## Minimum direct gap and electron affinity computed for films with (11-20) faces

For 11 films with (11-20) faces we compute the minimum direct gap and electron affinity with PBE0@PBE, using GPAW, and collect the results in the table below. A relaxation with LDA precedes these calculations and fixes the crystal structures.

| crystal | crystal structure | film | minimum direct gap (eV) | electron affinity (eV) |
|---|---|---|---|---|
| Cs2ICl(11-20) | R-3m | 10.0 Å | 5.41 | 0.8 |
| SnC(11-20) | wurtzite | 3.5 Å, H-capped | 5.68 | 1.0 |
| NaNbO3(11-20) | R3c | 5.4 Å | 6.00 | 1.2 |
| NaAlSeS(11-20) | R3m | 12.6 Å | 3.71 | 2.2 |
| Mg3ZnO4(11-20) | P3m1 | 4.8 Å | 4.82 | 2.3 |
| Si3Ge(11-20) | P3m1 | 7.7 Å, H-capped | 3.32 | 2.6 |
| Zn2CdTe3(11-20) | P3m1 | 8.7 Å | 3.27 | 2.8 |
| Mg2ZnCdO4(11-20) | P3m1 | 6.6 Å | 4.05 | 3.2 |
| AlGaSbAs(11-20) | R3m | 8.3 Å | 2.35 | 3.5 |
| InAlN2(11-20) | P3m1 | 6.6 Å | 2.91 | 3.6 |
| B3SbAsP(11-20) | P3m1 | 6.8 Å | 1.94 | 4.1 |

A larger minimum direct gap tends to go with a smaller electron affinity in this table. NaNbO3(11-20) and Cs2ICl(11-20) depart from the trend. With a minimum direct gap of 6.00 eV, NaNbO3(11-20) exceeds Cs2ICl(11-20) (5.41 eV), yet the electron affinity of NaNbO3(11-20), 1.2 eV, is larger than that of Cs2ICl(11-20), 0.8 eV. Among these crystals, NaNbO3(11-20) has the largest minimum direct gap, 6.00 eV, and B3SbAsP(11-20) the smallest, 1.94 eV.